For 6 crystals of two elements, the mean nearest-neighbour distance, elastic constant C12 and elastic constant C33 were calculated with PET-MAD-S 1.6 using UPET, and the results are collected below.

```
crystal  structure  mean nearest-neighbour distance (Å)  C12 (GPa)  C33 (GPa)
CdTe        P3_121                                 2.87       27.3       71.5
BeS       wurtzite                                 2.11       58.5      217.5
TaAl5       P6_322                                 2.78       73.5      249.1
Ag3Pt       I4/mmm                                 2.86       94.8      133.9
NbCu5       P6_322                                 2.56      143.5      266.6
TiO2        rutile                                 1.95      174.0      477.8
```

In general, where the mean nearest-neighbour distance is larger, the elastic constant C33 is lower, with some exceptions. TaAl5 does not fit this tendency. Its mean nearest-neighbour distance is larger than that of BeS (2.78 Å against 2.11 Å), yet its elastic constant C33 is higher (249.1 GPa against 217.5 GPa). CdTe has the largest mean nearest-neighbour distance in the table, at 2.87 Å, and TiO2 the smallest, at 1.95 Å.